## The density of states near the Fermi level and Debye temperature of crystals of three elements

The table lists 6 crystals of three elements with their density of states near the Fermi level and Debye temperature. All values were calculated with LDA in SIESTA 5.4.2.

| crystal | DOS within 0.2 eV of the Fermi level (states/eV per atom) | elastic Debye temperature (K) |
|---|---|---|
| TlCuTe2 (I-42d) | 0.101 | 164.3 |
| Li2CuGe (F-43m) | 0.247 | 456.1 |
| CdGeSe (P3m1) | 0.330 | 235.1 |
| Al2NiRh (P4/mmm) | 0.401 | 522.3 |
| Hf3AlC (Pm-3m) | 0.452 | 353.6 |
| V4CN3 (Cmmm) | 0.716 | 899.2 |

Crystals with a higher density of states near the Fermi level mostly have a higher Debye temperature as well. CdGeSe and Li2CuGe break the tendency. With 0.330 states/eV per atom, CdGeSe has a higher density of states near the Fermi level than Li2CuGe, which has 0.247 states/eV per atom. Yet the Debye temperature of CdGeSe, 235.1 K, is lower than that of Li2CuGe, 456.1 K. The Debye temperature ranges from 164.3 K for TlCuTe2 to 899.2 K for V4CN3.